# Computed band gaps for crystals of three elements

Values for band gaps of 18 crystals of three elements come from GLLB-SC calculations run in GPAW 26.7.0. The crystal structures used here were relaxed with PBE first. The mean atomic mass is not a computed result, it follows from the formula.

```
crystal   structure  band gap (eV)  mean atomic mass (u)
Rb2SnI6       Fm-3m            0.8                   117
Cd4Te3Se       P3m1            0.9                   114
HfPbO3         P4mm            4.3                    87
ZnCdSe2       P-4m2            1.5                    84
Rb2SeBr6      Fm-3m            3.3                    81
ScTlS2     P6_3/mmc            2.0                    78
GaInS2         I222            0.9                    62
Zn2SeS           Cm            2.7                    60
BaZnO2       P3_121            4.6                    59
Ta2ZnO6    P4_2/mnm            5.2                    58
TaSbO5         I4mm            3.8                    55
TaNbO5         I4mm            3.3                    51
HfTiO4         Pmma            4.1                    48
HfTiO4         P2/c            5.2                    48
Sr2ClF3         R3m           10.7                    45
Na4SnS4     P-42_1c            4.3                    38
ZrTiO4      P-42_1m            4.4                    34
LiNbO3          R-3            6.5                    30
```

The band gap and the mean atomic mass tend to move in opposite directions: larger band gap, lower mean atomic mass. An exception: HfPbO3 has a larger band gap than Zn2SeS (4.3 eV, 2.7 eV), and still its mean atomic mass is higher (87 u, 60 u). The band gap averages 2.1 eV over the 4 crystals that contain selenium and 4.3 eV over the rest. At 10.7 eV, the band gap of Sr2ClF3 is the largest here. The band gap of Rb2SnI6, 0.8 eV, is the smallest.